## Crystals of three elements: calculated effective hole mass and band gap

Listed below are 12 crystals of three elements together with their effective hole mass and band gap, as calculated with r2SCAN in GPAW 26.7.0. Before these calculations, all structures were relaxed with PBEsol. Unlike the other columns, the mean atomic mass is not calculated but read off from the formula.

```
crystal,hole mass (mₑ),band gap (eV),mean atomic mass (u)
AlInO3 (R3c),2.76,3.10,38.0
Cs2TeCl6 (Fm-3m),2.11,2.84,67.3
Rb4HgP2 (R-3m),1.94,1.11,86.3
LiTaO3 (P4/mbm),1.73,2.91,47.2
AlInO3 (P6_3/mmc),1.49,3.02,38.0
ScInN2 (P-4m2),1.09,1.65,46.9
KFeTe2 (C2/c),0.76,0.60,87.5
RbAg3Br4 (Pm-3m),0.70,1.39,91.1
Ga2CdS4 (spinel),0.67,1.94,54.3
GaAlN2 (R3m),0.52,3.36,31.2
Al2AsP (Cm),0.40,2.11,40.0
Al4As3P (Amm2),0.29,1.65,45.5
```

In this set, no crystal exceeds AlInO3 (R3c) in effective hole mass (2.76 mₑ), and none falls below Al4As3P (0.29 mₑ). The band gap does not follow the effective hole mass in any recognisable way across this set.